For 15 crystals of three elements I computed the Young's modulus, transverse speed of sound and elastic constant C44 with PET-OMAD-S. The calculations were carried out in UPET, and the table summarizes the results.

| crystal | structure | Young's modulus (GPa) | transverse speed of sound (km/s) | C44 (GPa) |
|---|---|---|---|---|
| CuAgSn | I4/mmm | 28.7 | 1.0 | 0.7 |
| AlCuIr | half-Heusler | 41.6 | 1.2 | 17.4 |
| Zn4InAs3 | P4/mmm | 39.0 | 1.5 | 7.5 |
| Ta3InC | Pm-3m | 157.5 | 2.0 | 40.4 |
| Li6ZnCu | P-6m2 | 28.5 | 2.2 | 9.2 |
| CuSbN2 | I-42d | 96.4 | 2.3 | 49.2 |
| Sn2SeS3 | R-3m | 64.7 | 2.3 | 23.1 |
| Ga3SbAs2 | I-4m2 | 84.9 | 2.5 | 44.3 |
| SrClF | P4/nmm | 66.9 | 2.5 | 26.5 |
| HfTaN | P31m | 300.1 | 2.8 | 129.7 |
| Al2NiCu | P4/mmm | 129.6 | 2.8 | 98.2 |
| Li2MoO4 | spinel | 112.0 | 3.4 | 58.2 |
| Al2CuRu | P4/mmm | 218.2 | 3.5 | 102.0 |
| Hf2NbC3 | I4/mmm | 405.4 | 3.8 | 132.3 |
| AlIn2N3 | P-3m1 | 286.6 | 3.9 | 108.9 |

At 3.9 km/s, the transverse speed of sound of AlIn2N3 is the highest in the table. The lowest transverse speed of sound, 1.0 km/s, belongs to CuAgSn. As a rule, though not without exception, a crystal with a higher transverse speed of sound also has a higher elastic constant C44 here. This does not hold for Sn2SeS3 and Ta3InC. Although Sn2SeS3 has the higher transverse speed of sound (2.3 km/s against 2.0 km/s), its elastic constant C44 (23.1 GPa) is lower than that of Ta3InC (40.4 GPa). A further exception is found for SrClF and CuSbN2: SrClF has the higher transverse speed of sound (2.5 km/s against 2.3 km/s), yet its elastic constant C44 of 26.5 GPa is lower than the 49.2 GPa of CuSbN2.